# Results for crystals of two elements, bulk modulus, density, mean nearest-neighbour distance and Young's modulus

This log entry collects the bulk modulus, density, mean nearest-neighbour distance and Young's modulus of 6 crystals of two elements, calculated at the r2SCAN+SOC level in the unnamed plane-wave code.

```
crystal    structure  bulk modulus (GPa)  density (g/cm³)  mean nearest-neighbour distance (Å)  Young's modulus (GPa)
TiPd3     Cu3Au type               198.3           10.332                                 2.75                 240.58
NbZn2    cubic Laves               156.1            8.409                                 2.64                 240.08
HfMo2    cubic Laves               207.7           11.464                                 2.82                 197.35
LaPd3     Cu3Au type               118.8           10.261                                 2.97                 127.04
Li7Sn2          Cmmm                28.7            2.982                                 2.73                  59.86
NaBi          P4/mmm                28.6            6.712                                 3.42                  32.15
```

On the whole, bulk modulus and density rise together. Where the bulk modulus is higher, the density is mostly higher too. Compared with LaPd3, NbZn2 has a higher bulk modulus, 156.1 GPa against 118.8 GPa, and nevertheless a lower density, 8.409 g/cm³ against 10.261 g/cm³. Looking down the density column, the values run from 2.982 g/cm³ for Li7Sn2 to 11.464 g/cm³ for HfMo2. Similar bulk modulus does not mean similar density here. Li7Sn2 (28.7 GPa) and NaBi (28.6 GPa) reach 2.982 g/cm³ and 6.712 g/cm³ respectively.